# Films that contain selenium: electron affinity, band gap and ionisation energy

Here are 11 films that contain selenium together with their electron affinity, band gap and ionisation energy. These values are calculated, not measured: the method is HSE06@PBE, and the program is GPAW 26.7.0. Keep in mind that the geometries come from an earlier relaxation with PBEsol.

| crystal | crystal structure | film | electron affinity (eV) | band gap (eV) | ionisation energy (eV) |
|---|---|---|---|---|---|
| ZnCdSe2(11-20) | R3m | 4.1 Å | 3.4 | 3.0 | 6.40 |
| Tl3AsSe3(11-20) | R3m | 14.6 Å | 3.6 | 1.3 | 4.95 |
| La2SeO2(11-20) | P-3m1 | 4.0 Å | 1.5 | 3.5 | 5.08 |
| Pb2SeS(11-20) | P3m1 | 10.1 Å | 2.8 | 2.0 | 4.75 |
| NaLiSb2Se4(010) | Cm | 11.5 Å | 4.1 | 0.9 | 5.05 |
| MgSe(11-20) | wurtzite | 4.2 Å | 3.0 | 4.0 | 7.06 |
| Zn2CdSe3(10-10) | P6_3mc | 7.1 Å | 3.8 | 2.4 | 6.16 |
| Zn4TeSe2S(11-20) | P3m1 | 4.0 Å | 2.8 | 3.8 | 6.60 |
| MgZnSe2(11-20) | R3m | 6.1 Å | 3.2 | 3.2 | 6.47 |
| ZnSe(110) | zinc blende | 6.0 Å | 3.4 | 2.9 | 6.34 |
| NaSbTeSe(11-20) | R3m | 10.6 Å | 3.6 | 1.2 | 4.80 |

Now compare band gap with ionisation energy. On the whole, the crystals with a larger band gap are also the ones whose ionisation energy is higher. An exception appears with Pb2SeS(11-20) and NaLiSb2Se4(010). Although Pb2SeS(11-20) has the larger band gap (2.0 eV against 0.9 eV), its ionisation energy of 4.75 eV is lower than the 5.05 eV of NaLiSb2Se4(010). Reading down the band gap column, MgSe(11-20) has the largest value at 4.0 eV, and NaLiSb2Se4(010) has the smallest at 0.9 eV.